# Lattice parameter a and formation energy for crystals of the CsCl type

Below are the lattice parameter a and formation energy of 10 crystals of the CsCl type. These were computed, not measured. We used PET-OMAD-S as run in UPET. No calculation was needed for the mean atomic mass. The formula fixed it.

```json
[
  {"crystal": "IrMo", "a (Å)": 3.1079, "formation energy (eV/atom)": 0.330, "mean atomic mass (u)": 144},
  {"crystal": "TiAl", "a (Å)": 3.1512, "formation energy (eV/atom)": -0.305, "mean atomic mass (u)": 37},
  {"crystal": "AlAu", "a (Å)": 3.1755, "formation energy (eV/atom)": -0.277, "mean atomic mass (u)": 112},
  {"crystal": "LiCl", "a (Å)": 3.2297, "formation energy (eV/atom)": -1.599, "mean atomic mass (u)": 21},
  {"crystal": "LiHg", "a (Å)": 3.2525, "formation energy (eV/atom)": -0.429, "mean atomic mass (u)": 104},
  {"crystal": "InGe", "a (Å)": 3.5177, "formation energy (eV/atom)": 0.189, "mean atomic mass (u)": 94},
  {"crystal": "YZn", "a (Å)": 3.5211, "formation energy (eV/atom)": -0.366, "mean atomic mass (u)": 77},
  {"crystal": "GeSb", "a (Å)": 3.5389, "formation energy (eV/atom)": 0.269, "mean atomic mass (u)": 97},
  {"crystal": "NaHg", "a (Å)": 3.6538, "formation energy (eV/atom)": -0.225, "mean atomic mass (u)": 112},
  {"crystal": "SnSb", "a (Å)": 3.7342, "formation energy (eV/atom)": 0.066, "mean atomic mass (u)": 120}
]
```

No clear pattern connected lattice parameter a with mean atomic mass among these crystals. By lattice parameter a, LiCl and LiHg were almost twins, with 3.2297 Å and 3.2525 Å. By mean atomic mass they were not, with 21 u and 104 u.